For 12 crystals that contain sodium, the following table gives the density, band gap and volume per atom. All values were calculated with rev-vdW-DF2, using CP2K 2026.2.

```
crystal     structure  density (g/cm³)  band gap (eV)  volume per atom (Å³)
NaLi3Cl4        Pm-3m            2.084           5.74                18.485
NaLiCl2        P4/mmm            2.092           5.37                20.003
KNaCl2          P-3m1            2.098           4.86                26.315
NaZn2AlTe4      I-42m            4.480           1.06                32.021
Na4HgP2          R-3m            3.205           0.84                26.241
NaSrAs          P-62m            3.785           0.80                27.130
NaNbS2       P6_3/mmc            4.138           0.60                18.061
Na3N        ReO3 type            1.288           0.00                26.750
NaLiSc2Se4     P4/mmm            4.302           0.00                21.024
NaLiSc2S4      P4/mmm            2.836           0.00                18.155
Na2TlWF6        Fm-3m            4.405           0.00                20.666
KNa2         P6_3/mmc            0.985           0.00                47.815
```

Dividing the table into the 3 crystals that contain chlorine and those that do not gives mean band gap values of 5.32 eV and 0.37 eV respectively. Knowing the band gap of a crystal in this table tells us little about its volume per atom.